# Calculated defect formation energy and density of states near the Fermi level of nickel interstitials

Listed below are the defect formation energy and density of states near the Fermi level of 7 nickel interstitials, as calculated with PBEsol in the unnamed code.

```
crystal     crystal structure                             defect  defect formation energy (eV)  DOS within 0.4 eV of the Fermi level (states/eV per atom)
NiS                       R3m  Ni interstitial, cell of 31 atoms                          0.66                                                      0.523
NiPt3Si4                   Pm  Ni interstitial, cell of 33 atoms                          0.25                                                      0.268
NiPdGe2                Pmn2_1  Ni interstitial, cell of 33 atoms                          0.23                                                      0.311
Ti6Ni16Ge7              Fm-3m  Ni interstitial, cell of 30 atoms                         −0.29                                                      0.669
Hf2Ni2Si3                Cmcm  Ni interstitial, cell of 29 atoms                          1.58                                                      0.402
Ni2PtIrSi4                 Pm  Ni interstitial, cell of 33 atoms                          0.43                                                      0.262
BaSi2               CdI2 type  Ni interstitial, cell of 55 atoms                          0.68                                                      0.361
```

When the crystals are compared by density of states near the Fermi level, no consistent pattern in the defect formation energy emerges. Averaged over the 4 crystals that contain silicon, the defect formation energy is 0.73 eV. For the other crystals, the average is 0.20 eV. Values of the defect formation energy range from −0.29 eV for the Ni interstitial in Ti6Ni16Ge7 to 1.58 eV for the Ni interstitial in Hf2Ni2Si3. All defects considered are neutral. Their energies are given for atoms exchanged with the pure elements.